# Formation energy, Fermi velocity and density of states near the Fermi level of crystals of space group P4mm

Calculated formation energy, Fermi velocity and density of states near the Fermi level for 12 crystals of space group P4mm (PBEsol, the unnamed code).

```
crystal,formation energy (eV/atom),mean Fermi velocity (×10⁵ m/s),DOS within 0.2 eV of the Fermi level (states/eV per atom)
CuRhMo2,0.127,2.286,1.204
CoPtRhRu,0.017,3.572,1.201
CoCuPtRu,0.073,3.157,0.882
TiAlNiRh,-0.725,3.030,0.848
TiAlNiIr,-0.720,3.397,0.819
AlNiRuMo,-0.306,3.711,0.730
TaAlCoRh,-0.599,4.256,0.634
ZrAlCuAg,-0.206,4.414,0.628
TaAlRhRu,-0.662,4.422,0.586
TiAlPt2,-0.844,3.117,0.516
TiCuRuW,-0.090,3.701,0.472
InNi2Bi,0.112,5.147,0.435
```

The formation energy does not follow the density of states near the Fermi level in any obvious way across these crystals. The 7 crystals that contain aluminium have a mean formation energy of -0.580 eV/atom, the others one of 0.048 eV/atom.